**Data brief: density and Fermi velocity of crystals of two elements**

The table lists density and Fermi velocity for 11 crystals of two elements. All values were calculated with revPBE+D3(BJ) in CP2K.

```
crystal,density (g/cm³),mean Fermi velocity (×10⁵ m/s)
InAg3 (Cu3Au type),10.388,12.7
AlSb (rock salt),5.511,9.1
MgB2 (P6/mmm),2.752,8.6
LaTe (rock salt),6.800,8.2
AlAs (rock salt),4.866,7.6
AlP (rock salt),3.168,6.6
LaHg2 (P6/mmm),11.796,5.7
LaH2 (fluorite),5.383,5.6
LaGa2 (P6/mmm),6.671,5.1
TeSe (zinc blende),4.691,4.7
MgTe2 (R-3m),4.865,3.6
```

Knowing the density of a crystal here says little about its Fermi velocity. Compare AlAs and MgTe2. Their densities are 4.866 g/cm³ and 4.865 g/cm³, nearly equal. Their Fermi velocities are 7.6 ×10⁵ m/s and 3.6 ×10⁵ m/s, clearly apart.

One element steps down its group in the series AlP 6.6 ×10⁵ m/s, AlAs 7.6 ×10⁵ m/s, AlSb 9.1 ×10⁵ m/s. Each step raises the Fermi velocity. At the top of the Fermi velocity range is InAg3, with 12.7 ×10⁵ m/s. At the bottom is MgTe2, with 3.6 ×10⁵ m/s.